Calculated maximum shift of a host atom and outward shift of the neighbours for germanium vacancies in crystals that contain germanium

This table holds calculated maximum shift of a host atom and outward shift of the neighbours for 18 germanium vacancies in crystals that contain germanium. The calculations used LDA and were run in CP2K.

| crystal | crystal structure | defect | max. shift of a host atom (Å) | mean outward shift of neighbours (Å) |
|---|---|---|---|---|
| Si2GeSn | Pmm2 | Ge vacancy, cell of 31 atoms | 0.49 | -0.3 |
| Ge4Sb2Te7 | R-3m | Ge vacancy (site 2 of 2), cell of 51 atoms | 0.33 | 0.0 |
| Ge4Se3S | – | Ge vacancy (next to 2 S and 3 Se), sheet, cell of 31 atoms | 0.33 | 0.1 |
| Si5Ge5Pb2 | P3m1 | Ge vacancy (site 3 of 5), cell of 35 atoms | 1.07 | -0.5 |
| Si3Ge3N8 | R-3m | Ge vacancy (4-fold site), cell of 27 atoms | 0.18 | 0.2 |
| Si7Ge | R3m | Ge vacancy, cell of 31 atoms | 0.29 | -0.2 |
| Ge | diamond | Ge vacancy, cell of 31 atoms | 0.35 | -0.3 |
| Ge7Sn | Pmn2_1 | Ge vacancy (site 6 of 7), cell of 31 atoms | 0.47 | -0.3 |
| Si5Ge3 | P3m1 | Ge vacancy (site 2 of 3), cell of 31 atoms | 0.41 | -0.2 |
| SiGe3 | C2/m | Ge vacancy (site 2 of 6), cell of 31 atoms | 0.34 | -0.3 |
| Si7Ge3 | C2 | Ge vacancy (site 2 of 2), cell of 39 atoms | 0.51 | -0.4 |
| SiGe | Imm2 | Ge vacancy (next to 2 Ge and 2 Si), cell of 31 atoms | 0.33 | -0.3 |
| Ge3Sn | P-4m2 | Ge vacancy (next to 2 Ge and 2 Sn), cell of 31 atoms | 0.52 | -0.4 |
| GeSb2Te3S | R3m | Ge vacancy, cell of 27 atoms | 0.17 | -0.1 |
| ScGe2SbTe5 | P3m1 | Ge vacancy (site 2 of 2), cell of 35 atoms | 0.44 | 0.0 |
| GeSb2Te4 | R3m | Ge vacancy, cell of 27 atoms | 0.23 | 0.0 |
| GeSnO2 | P4/nmm | Ge vacancy, cell of 31 atoms | 0.24 | 0.2 |
| Si3Ge | P3m1 | Ge vacancy, cell of 35 atoms | 0.30 | -0.3 |

Crystals with a larger maximum shift of a host atom mostly have a smaller outward shift of the neighbours. The tendency does not hold for the Ge vacancy in ScGe2SbTe5 and the Ge vacancy in Si3Ge. With 0.44 Å against 0.30 Å, the Ge vacancy in ScGe2SbTe5 has the larger maximum shift of a host atom, but its outward shift of the neighbours, 0.0 Å, is larger than that of the Ge vacancy in Si3Ge, -0.3 Å.

The Ge vacancy in Ge4Se3S and the Ge vacancy in GeSb2Te3S likewise do not follow the tendency. With 0.33 Å against 0.17 Å, the Ge vacancy in Ge4Se3S has the larger maximum shift of a host atom, while its outward shift of the neighbours, 0.1 Å, is larger than the -0.1 Å of the Ge vacancy in GeSb2Te3S. Of the crystals in the table, the Ge vacancy in Si5Ge5Pb2 has the largest maximum shift of a host atom, at 1.07 Å, and the Ge vacancy in GeSb2Te3S has the smallest maximum shift of a host atom, at 0.17 Å.